Below are the maximum atomic spin moments of 9 crystals that contain platinum. They were calculated, not measured. The method was PBEsol, and the program was FLEUR MaX-R8.1. The crystal structures had been relaxed with r2SCAN before these calculations. The mean atomic mass is not a result of the calculations. It follows from the formula. These calculations do not show whether every crystal here can be made. Some of them exist only on paper.

```
crystal              max. spin moment of an atom (μB)  mean atomic mass (u)
Fe6NiPt (P-6m2)                                   2.7                 73.61
Al4Co2Pt (Cm)                                     0.6                 60.12
CoPt3 (Cu3Au type)                                2.0                161.04
MnFeNi9Pt (Amm2)                                  3.2                 69.51
Fe2NiCu4Pt (Amm2)                                 2.9                 77.46
Mn2Ni9Pt (Cmmm)                                   3.2                 69.43
Fe2Ni9Pt (Cmmm)                                   2.9                 69.58
Al3CoNiPt (Amm2)                                  0.6                 65.61
Al6CoPtIr4 (P4/mmm)                               0.3                 98.73
```

The 3 crystals that contain aluminium have a mean maximum atomic spin moment of 0.5 μB. The others have a mean of 2.8 μB. In this table, the mean atomic mass does not follow the maximum atomic spin moment in any clear way.